This table holds 10 crystals of space group R3m. Each row gives the density, volume per atom and band gap, calculated with rVV10 in VASP.

```
crystal,density (g/cm³),volume per atom (Å³),band gap (eV)
HfTiN2,7.716,13.69,0.0
TiTe2,5.871,28.57,0.0
GaInSbN,6.229,21.35,0.0
GaInTe2Se,6.048,28.48,0.0
GeBiSbS4,5.079,24.83,0.2
GePbSe2,6.279,28.94,0.3
InSbSe3,5.720,27.49,0.4
GeSe,5.095,24.70,0.5
GeS,3.986,21.81,0.6
LiPO3,1.915,14.90,2.8
```

At the top of the volume per atom scale stands GePbSe2, with 28.94 Å³. At the bottom stands HfTiN2, with 13.69 Å³. Compare the band gap with the volume per atom. No clear trend links them in this set. The 4 crystals that contain selenium have a mean volume per atom of 27.40 Å³. The others have a mean of 20.86 Å³.